# Crystals that contain carbon compared by density of states at the Fermi level and Fermi velocity

I calculated the density of states at the Fermi level and Fermi velocity for 6 crystals that contain carbon with WC, using FLEUR MaX-R8.1, and put the results in the table below. Before these calculations, the structures had been relaxed with PBEsol, which is another method. The mean atomic mass is taken from the formula, not from any of the calculations.

```
crystal,structure,DOS at the Fermi level (states/eV per atom),mean Fermi velocity (×10⁵ m/s),mean atomic mass (u)
MoSiC2,P-4m2,0.7,3.971,37
WSiC2,P-4m2,0.7,4.009,59
NbSnC2,P-4m2,0.5,4.214,59
TaSnC2,P-4m2,0.4,5.132,81
ZrTaC2,R-3m,0.3,7.728,74
ZrNbCN,P4/mmm,0.4,7.914,53
```

Broadly, the crystals with a higher density of states at the Fermi level are the ones with a lower Fermi velocity, though there are exceptions. A case that breaks the pattern is ZrNbCN. Its density of states at the Fermi level is higher than that of ZrTaC2 (0.4 states/eV per atom vs. 0.3 states/eV per atom), and still its Fermi velocity is higher, 7.914 ×10⁵ m/s against 7.728 ×10⁵ m/s for ZrTaC2.